### A table of gap between filled and empty levels and maximum atomic spin moment for point defects in crystals that contain sulfur

Below are the gap between filled and empty levels and maximum atomic spin moment of 11 point defects in crystals that contain sulfur. Each value comes from a PBE0 calculation carried out in VASP. The crystal structures had been relaxed beforehand with a different method, PBE+D3(BJ).

| crystal | crystal structure | defect | gap between filled and empty levels (eV) | max. spin moment of an atom (μB) |
|---|---|---|---|---|
| W2SeS3 | Pmn2_1 | I-doped, cell of 24 atoms | 0.000 | 0.26 |
| MoS2 | P6_3/mmc | Re-doped, cell of 24 atoms | 0.000 | 0.34 |
| SnS2 | P6_3mc | 6.25% As | 0.000 | 0.28 |
| Sn2SeS3 | P3m1 | N-doped, cell of 36 atoms | 1.815 | 0.60 |
| WS2 | P6_3/mmc | Cl-doped, cell of 24 atoms | 0.000 | 0.24 |
| Mo2Se3S | P3m1 | Sc-doped, cell of 24 atoms | 0.000 | 0.29 |
| SbSBr | Pnma | S-on-Br antisite, cell of 24 atoms | 1.075 | 0.34 |
| BiSCl | Pnma | S-on-Cl antisite, cell of 24 atoms | 1.823 | 0.50 |
| TiSnS4 | P3m1 | V-doped, cell of 24 atoms | 0.913 | 1.23 |
| WSeS | P-6m2 | 25% V | 0.869 | 1.15 |
| Al4Se3S | P3m1 | Fe-doped, cell of 32 atoms | 1.451 | 3.24 |

The gap between filled and empty levels and the maximum atomic spin moment largely go together: a larger gap between filled and empty levels usually comes with a larger maximum atomic spin moment. One exception is the S-on-Cl antisite in BiSCl, which has a larger gap between filled and empty levels than V-doped TiSnS4 (1.823 eV against 0.913 eV) but a smaller maximum atomic spin moment (0.50 μB against 1.23 μB). At 3.24 μB, the maximum atomic spin moment of Fe-doped Al4Se3S is the largest in the table. At the other end stands Cl-doped WS2, whose maximum atomic spin moment of 0.24 μB is the smallest.